The table lists the elastic constant C44 and maximum zone-centre phonon frequency without LO shift of 13 crystals that contain yttrium, calculated with r2SCAN in the unnamed code.

| crystal | C44 (GPa) | max. phonon at Γ, no LO shift (cm⁻¹) |
|---|---|---|
| YH2 (fluorite) | 74 | 1129 |
| YAlN2 (P4/mmm) | 159 | 628 |
| YSc2N3 (I4/mmm) | 153 | 604 |
| YInO3 (R32) | 64 | 593 |
| Lu5Y2GaN8 (P4/mmm) | 140 | 590 |
| YIn2N3 (P-3m1) | 83 | 580 |
| LaY4N5 (R-3m) | 111 | 555 |
| Li3Y (Fm-3m) | 1 | 323 |
| YP (rock salt) | 52 | 237 |
| YMg (CsCl type) | 45 | 229 |
| YGa3 (Cu3Au type) | 42 | 211 |
| YSn3 (Cu3Au type) | 29 | 147 |
| YCu (CsCl type) | 37 | 145 |

Crystals with a higher elastic constant C44 tend to have a higher maximum zone-centre phonon frequency without LO shift. Lu5Y2GaN8 and YH2 are one exception to this tendency: Lu5Y2GaN8 has the higher elastic constant C44 (140 GPa against 74 GPa), yet its maximum zone-centre phonon frequency without LO shift is lower (590 cm⁻¹ against 1129 cm⁻¹).

The elastic constant C44 ranges from 1 GPa for Li3Y to 159 GPa for YAlN2. Averaged over the 5 crystals that contain nitrogen, the elastic constant C44 is 129 GPa. The remaining crystals average 43 GPa.